# Mean nearest-neighbour distance and density of crystals of the CsCl type

Quantum ESPRESSO calculations with PW91 gave the mean nearest-neighbour distance and density of the 10 crystals of the CsCl type tabulated below. The mean atomic mass is not calculated but follows from the formula.

| crystal | mean nearest-neighbour distance (Å) | mean atomic mass (u) | density (g/cm³) |
|---|---|---|---|
| CaCd | 3.3200 | 76 | 4.49 |
| MgAg | 2.8840 | 66 | 5.94 |
| LiAg | 2.7471 | 57 | 5.97 |
| SrTl | 3.5475 | 146 | 7.05 |
| AlRu | 2.6012 | 64 | 7.85 |
| InCu | 2.8488 | 89 | 8.32 |
| RuSi | 2.5442 | 65 | 8.45 |
| CdAg | 2.9270 | 110 | 9.47 |
| MgAu | 2.8615 | 111 | 10.19 |
| InRu | 2.7968 | 108 | 10.64 |

The mean nearest-neighbour distance is largest for SrTl and smallest for RuSi, at 3.5475 Å and 2.5442 Å. The mean nearest-neighbour distance mostly follows the mean atomic mass, being larger in crystals whose mean atomic mass is higher. Against this, MgAu has a higher mean atomic mass than CaCd (111 u against 76 u) but a smaller mean nearest-neighbour distance (2.8615 Å against 3.3200 Å). Another exception concerns InRu, whose mean atomic mass of 108 u is higher than the 66 u of MgAg, but whose mean nearest-neighbour distance of 2.7968 Å is smaller than the 2.8840 Å of MgAg.